Below are 13 films with (100) faces with their electron affinity and ionisation energy. All values are calculated, with WC in SIESTA 5.4.2. Before the calculations, the crystal structures had been relaxed with PBEsol.

<table>
<tr><th>crystal</th><th>crystal structure</th><th>film</th><th>electron affinity (eV)</th><th>ionisation energy (eV)</th></tr>
<tr><td>AlInO3(100)</td><td>C2/m</td><td>18.9 Å</td><td>4.3</td><td>6.7</td></tr>
<tr><td>MgZn2O3(100)</td><td>Cmc2_1</td><td>9.7 Å</td><td>4.4</td><td>6.4</td></tr>
<tr><td>Ga2InN3(100)</td><td>Cmc2_1</td><td>5.0 Å</td><td>4.7</td><td>5.9</td></tr>
<tr><td>LiCoPO4(100)</td><td>I-4</td><td>11.9 Å</td><td>5.1</td><td>5.5</td></tr>
<tr><td>Hg5SeS4(100)</td><td>I-4m2</td><td>6.3 Å</td><td>4.4</td><td>5.5</td></tr>
<tr><td>AlB2N3(100)</td><td>I-4m2</td><td>6.8 Å</td><td>4.0</td><td>5.4</td></tr>
<tr><td>Y10S2O13(100)</td><td>–</td><td>11 Å, S at the surface</td><td>3.1</td><td>5.3</td></tr>
<tr><td>Al5As3P2(100)</td><td>I-4m2</td><td>5.9 Å</td><td>5.1</td><td>5.3</td></tr>
<tr><td>Si5C(100)</td><td>Imm2</td><td>3.5 Å</td><td>4.2</td><td>5.1</td></tr>
<tr><td>Ga3Sb2As(100)</td><td>Imm2</td><td>4.2 Å</td><td>3.7</td><td>4.9</td></tr>
<tr><td>BaCdAsF(100)</td><td>P4/nmm</td><td>6.6 Å</td><td>2.7</td><td>3.4</td></tr>
<tr><td>BaCa2As2(100)</td><td>Cmc2_1</td><td>9.3 Å</td><td>2.0</td><td>2.6</td></tr>
<tr><td>Ca4As2O(100)</td><td>I4/mmm</td><td>11.2 Å</td><td>2.3</td><td>2.4</td></tr>
</table>

The 5 crystals that contain arsenic have a mean electron affinity of 3.2 eV, the others one of 4.3 eV. In most pairs of crystals, the one with the larger electron affinity also has the higher ionisation energy. I note Al5As3P2(100) and AlInO3(100) as one departure from the rule. The electron affinity of Al5As3P2(100) (5.1 eV) is larger than that of AlInO3(100) (4.3 eV), and still its ionisation energy, 5.3 eV, is lower than 6.7 eV.